The mean nearest-neighbour distance, maximum zone-centre phonon frequency without LO shift and minimum optical phonon frequency in this table came from MACE-MPA-0 calculations run in MACE, one for each of the 10 crystals of space group I4/mmm that contain oxygen.

| crystal | mean nearest-neighbour distance (Å) | max. phonon at Γ, no LO shift (cm⁻¹) | min. optical phonon at Γ (cm⁻¹) |
|---|---|---|---|
| Ti2N2O | 1.90 | 698.49 | 198.2 |
| Hf2Pb3O7 | 2.20 | 687.83 | -90.7 |
| Ga2SeO2 | 2.21 | 651.03 | -122.8 |
| Ti2Pb3O7 | 2.15 | 628.55 | -138.9 |
| Ca2Zr2Ni3O8 | 2.07 | 515.55 | -159.0 |
| BaCu2O2 | 2.37 | 353.88 | -172.5 |
| Au2SeO2 | 2.35 | 456.14 | -188.6 |
| MgSc2O4 | 1.89 | 861.26 | -190.1 |
| La4Pt3O10 | 2.18 | 582.54 | -209.3 |
| Ta2PbAs2O9 | 2.02 | 883.89 | -291.1 |

There was a rough trend the other way round: a higher maximum zone-centre phonon frequency without LO shift tended to come with a smaller mean nearest-neighbour distance. Take Hf2Pb3O7 and Ca2Zr2Ni3O8. Hf2Pb3O7 had a higher maximum zone-centre phonon frequency without LO shift (687.83 cm⁻¹ vs. 515.55 cm⁻¹) but a larger mean nearest-neighbour distance (2.20 Å vs. 2.07 Å), which went against the trend. Ga2SeO2 and La4Pt3O10 broke the pattern too: Ga2SeO2 had the higher maximum zone-centre phonon frequency without LO shift, 651.03 cm⁻¹ against 582.54 cm⁻¹, yet its mean nearest-neighbour distance was larger, 2.21 Å against 2.18 Å. For mean nearest-neighbour distance, the range ran from 1.89 Å for MgSc2O4 up to 2.37 Å for BaCu2O2. We wrote the imaginary phonon frequencies as negative numbers in the table. Wherever one showed up, it told us the structure was not stable as it stood.